Each row is one of 8 point defects in crystals that contain silicon, with its calculated maximum atomic spin moment and distance to the site's neighbours. The method was PBE, and the program was GPAW.

| crystal | crystal structure | defect | max. spin moment of an atom (μB) | mean distance to neighbours (Å) |
|---|---|---|---|---|
| Si3Ge3N8 | Pm | Sb-doped, cell of 28 atoms | 0.2 | 2.0267 |
| Y2SiGeO7 | Cm | F-doped, cell of 33 atoms | 0.2 | 1.7100 |
| Si3N4 | I-43d | C-doped, cell of 28 atoms | 0.2 | 1.8341 |
| Si5GeN8 | Pm | C-doped, cell of 28 atoms | 0.2 | 1.8376 |
| Zr2SiGeO8 | I-4 | Ta-doped, cell of 24 atoms | 0.7 | 2.1799 |
| Ni2SiO4 | spinel | Al-doped, cell of 28 atoms | 1.6 | 1.9585 |
| Si2GeC | R3m | V-doped, cell of 28 atoms | 1.9 | 2.2039 |
| SiGe | zinc blende | Mn-doped, cell of 32 atoms | 3.2 | 2.4534 |

Maximum atomic spin moment and distance to the site's neighbours go together, as a rule. A larger maximum atomic spin moment mostly comes with a larger distance to the site's neighbours. Al-doped Ni2SiO4 breaks the tendency. With 1.6 μB, its maximum atomic spin moment is larger than the 0.2 μB of Sb-doped Si3Ge3N8. Its distance to the site's neighbours of 1.9585 Å is smaller than the 2.0267 Å of Sb-doped Si3Ge3N8. The distance to the site's neighbours of Mn-doped SiGe is the largest here, at 2.4534 Å. That of F-doped Y2SiGeO7 is the smallest, at 1.7100 Å.